Mean nearest-neighbour distance, maximum zone-centre phonon frequency without LO shift and minimum optical phonon frequency of crystals of space group R3c

The table below contains 8 crystals of space group R3c. For each of them it gives the mean nearest-neighbour distance, maximum zone-centre phonon frequency without LO shift and minimum optical phonon frequency, which were calculated with r2SCAN using the unnamed plane-wave code.

| crystal | mean nearest-neighbour distance (Å) | max. phonon at Γ, no LO shift (cm⁻¹) | min. optical phonon at Γ (cm⁻¹) |
|---|---|---|---|
| ScCrO3 | 1.992 | 677.17 | 229 |
| ScAlO3 | 1.910 | 719.38 | 242 |
| NaTaS3 | 2.395 | 475.99 | 70 |
| ScInO3 | 2.077 | 637.42 | 145 |
| CaTiO3 | 1.970 | 830.95 | 107 |
| ScGaO3 | 1.957 | 664.30 | 175 |
| BiFeO3 | 2.011 | 629.78 | 81 |
| NaNbS3 | 2.386 | 463.24 | 67 |

- The minimum optical phonon frequency ranges from 67 cm⁻¹ for NaNbS3 to 242 cm⁻¹ for ScAlO3.
- As a general tendency, the minimum optical phonon frequency is lower where the mean nearest-neighbour distance is larger.
- Compare ScCrO3 with CaTiO3. Although ScCrO3 has the larger mean nearest-neighbour distance (1.992 Å, against 1.970 Å for CaTiO3), its minimum optical phonon frequency of 229 cm⁻¹ is higher than the 107 cm⁻¹ of CaTiO3.